Formation energy, minimum optical phonon frequency, density and mean nearest-neighbour distance for crystals of space group R3m that contain oxygen

Here is what I got for 7 crystals of space group R3m that contain oxygen. The table lists their formation energy, minimum optical phonon frequency, density and mean nearest-neighbour distance, all calculated with MACE-MPA-0+D3(BJ) in MACE 0.3.16.

| crystal | formation energy (eV/atom) | min. optical phonon at Γ (cm⁻¹) | density (g/cm³) | mean nearest-neighbour distance (Å) |
|---|---|---|---|---|
| BaSrHf2O6 | -3.615 | -126.6 | 7.9 | 2.25 |
| ZrSnPb2O6 | -2.146 | -104.2 | 8.3 | 2.13 |
| ScZnInO4 | -2.377 | 76.9 | 5.3 | 2.04 |
| CsLiTaNbO6 | -2.575 | 72.4 | 6.2 | 2.03 |
| AlInCdO4 | -2.091 | 70.8 | 6.1 | 2.00 |
| Zn2Al2CdO6 | -2.140 | 41.6 | 5.3 | 1.96 |
| AgAuBr2O8 | 0.294 | -68.3 | 3.1 | 1.78 |

Crystals with a larger mean nearest-neighbour distance mostly have a higher density as well, though not in every case. I'd point to ScZnInO4 and AlInCdO4 as one exception. The mean nearest-neighbour distance is 2.04 Å for ScZnInO4 and 2.00 Å for AlInCdO4, while the density is 5.3 g/cm³ for ScZnInO4 and 6.1 g/cm³ for AlInCdO4, so the density of ScZnInO4 is lower despite its larger mean nearest-neighbour distance. Of all the entries, ZrSnPb2O6 comes out with the highest density (8.3 g/cm³), while the lowest density belongs to AgAuBr2O8 (3.1 g/cm³).

In the table I list imaginary frequencies as negative numbers, so any negative entry means the structure is not stable in this form.